## Table of substitution energy, distance to the site's neighbours and change in volume per atom for point defects in crystals that contain selenium

This table covers 7 point defects in crystals that contain selenium. For each it gives substitution energy, distance to the site's neighbours and change in volume per atom, as calculated with r2SCAN+D3(BJ) using VASP.

| crystal | crystal structure | defect | substitution energy (eV) | mean distance to neighbours (Å) | change in volume (%) |
|---|---|---|---|---|---|
| HgSe | P3_221 | Bi-doped, cell of 24 atoms | 1.3 | 2.7545 | 2.221 |
| PtTeSe | P3m1 | Al-doped, cell of 27 atoms | −0.4 | 2.6202 | 1.681 |
| HfTiSe4 | P-3m1 | Bi-doped, cell of 24 atoms | 2.2 | 2.9285 | 1.319 |
| WSe2 | P6_3/mmc | Rh-doped, cell of 24 atoms | 2.4 | 2.5592 | 0.504 |
| Hf4Te3Se3S2 | P3m1 | Zr-doped, cell of 36 atoms | −0.1 | 2.7825 | 0.119 |
| MoTeSe | P-6m2 | Bi-doped, cell of 24 atoms | 1.4 | 2.8676 | 0.014 |
| PtSnSe2S2 | P2/m | Rh-doped, cell of 24 atoms | 0.1 | 2.4562 | −3.611 |

Knowing the distance to the site's neighbours of a crystal here says little about its substitution energy. Of these crystals, Rh-doped WSe2 has the highest substitution energy, at 2.4 eV. Al-doped PtTeSe has the lowest substitution energy, at −0.4 eV. Defect energies are for neutral defects. Atoms are taken from or given to the pure elements.